### Table of lattice parameter c and elastic constant C11 for crystals with the rutile structure

The values below are calculated, not measured. They give the lattice parameter c and elastic constant C11 of 11 crystals with the rutile structure, from r2SCAN runs in VASP. The mean atomic mass is not a calculated result. It follows from the formula.

```
crystal  c (Å)  mean atomic mass (u)  C11 (GPa)
WO2       2.68                  71.9        464
SiO2      2.67                  20.0        455
NbO2      2.92                  41.6        355
IrO2      3.18                  74.7        333
VO2       2.84                  27.6        325
RuO2      3.11                  44.4        322
TiO2      2.96                  26.6        291
MgF2      3.04                  20.8        150
PbO2      3.41                  79.7        146
MgH2      2.99                   8.8         78
CaH2      3.65                  14.0         31
```

Of all crystals here, WO2 has the highest elastic constant C11. Its value is 464 GPa. The lowest elastic constant C11 belongs to CaH2, with 31 GPa. In most cases, a crystal with a higher elastic constant C11 has a smaller lattice parameter c. This is a tendency, not a law.

Among the departures from this tendency is IrO2. Its elastic constant C11 of 333 GPa exceeds the 291 GPa of TiO2, whereas its lattice parameter c (3.18 Å) is larger than the 2.96 Å found for TiO2. Of the crystals here, 8 contain oxygen. For them the mean elastic constant C11 is 336 GPa, against 86 GPa for the others.